A table of elastic constant C33, lattice parameter a, elastic constant C13 and elastic constant C11 for crystals of space group P3m1 that contain nitrogen

We calculated the elastic constant C33, lattice parameter a, elastic constant C13 and elastic constant C11 of 11 crystals of space group P3m1 that contain nitrogen with PET-MAD-S 1.6, using UPET, and collect the results here.

```
crystal       C33 (GPa)  a (Å)  C13 (GPa)  C11 (GPa)
ScAl2Ga3N6       342.74   3.20      103.2      332.2
Al6SbN5          175.24   3.10       28.9      280.7
YAl2Ga3N6        344.51   3.24       98.9      308.3
YGa5N6           337.54   3.27       93.6      287.0
GaIn2Sb2N        111.97   4.13       39.9       82.0
In6PN5           201.34   3.63       82.1      180.4
HfCuN2           376.57   3.21      130.1      359.2
HfNb2Mo3N6       617.76   2.92      205.4      457.4
Hf2TaNbN4        548.12   3.03       94.2      493.5
ScAlIn4As4N2     142.05   4.00       52.6      102.5
MgZrN2           345.22   3.28       68.0      318.5
```

Of all the crystals listed, GaIn2Sb2N has the largest lattice parameter a (4.13 Å) and HfNb2Mo3N6 the smallest (2.92 Å). As a rule, the elastic constant C11 is lower where the lattice parameter a is larger, with some exceptions. One exception is MgZrN2, with a lattice parameter a of 3.28 Å and an elastic constant C11 of 318.5 GPa, compared with Al6SbN5, with a lattice parameter a of 3.10 Å and an elastic constant C11 of 280.7 GPa. Its lattice parameter a is larger, but its elastic constant C11 is higher. Taking only the 3 crystals that contain indium, the mean lattice parameter a is 3.92 Å. The remaining crystals average 3.16 Å.